Crystals of space group C2/m: formation energy, mean nearest-neighbour distance and density

For 17 crystals of space group C2/m, the formation energy, mean nearest-neighbour distance and density were computed at the PBEsol level with the unnamed code. The results are collected in the table. No calculation is required for the mean atomic mass, which is determined by the formula.

| crystal | formation energy (eV/atom) | mean nearest-neighbour distance (Å) | density (g/cm³) | mean atomic mass (u) |
|---|---|---|---|---|
| Li2GaBO4 | -1.87 | 1.616 | 3.272 | 19.8 |
| Al7Ni | -0.10 | 2.665 | 3.421 | 30.9 |
| Ca2Ti3O8 | -3.22 | 1.979 | 3.704 | 27.1 |
| YS2 | -1.82 | 2.495 | 3.826 | 51.0 |
| Sr3Nb2S7 | -1.54 | 2.558 | 4.058 | 56.1 |
| Mg5Sn2O7 | -2.19 | 2.052 | 4.524 | 33.6 |
| Na2Cu2TeO6 | -1.14 | 2.011 | 4.827 | 36.1 |
| TiO | -2.65 | 2.019 | 5.082 | 31.9 |
| Sc3AlGa2N6 | -1.19 | 2.113 | 5.186 | 32.1 |
| MgZnO2 | -2.07 | 2.108 | 5.301 | 30.4 |
| Li4NbAg3O8 | -1.32 | 2.046 | 5.553 | 35.8 |
| Sr3Ir2S7 | -1.05 | 2.515 | 5.786 | 72.6 |
| NaGa8Ag | -0.03 | 2.661 | 6.008 | 68.9 |
| ZrTi2VN4 | -1.69 | 2.067 | 6.234 | 36.7 |
| In3Sn | -0.01 | 3.252 | 7.426 | 115.8 |
| TiWGe | -0.22 | 2.548 | 10.575 | 101.4 |
| Ta2CrC3 | -0.39 | 2.122 | 12.153 | 75.0 |

The mean nearest-neighbour distance ranges from 1.616 Å for Li2GaBO4 to 3.252 Å for In3Sn. The mean nearest-neighbour distance is mostly larger where the formation energy is higher. Against this trend, the mean nearest-neighbour distance of Na2Cu2TeO6 (2.011 Å) is smaller than that of YS2 (2.495 Å), even though the formation energy of Na2Cu2TeO6 (-1.14 eV/atom) is higher than that of YS2 (-1.82 eV/atom).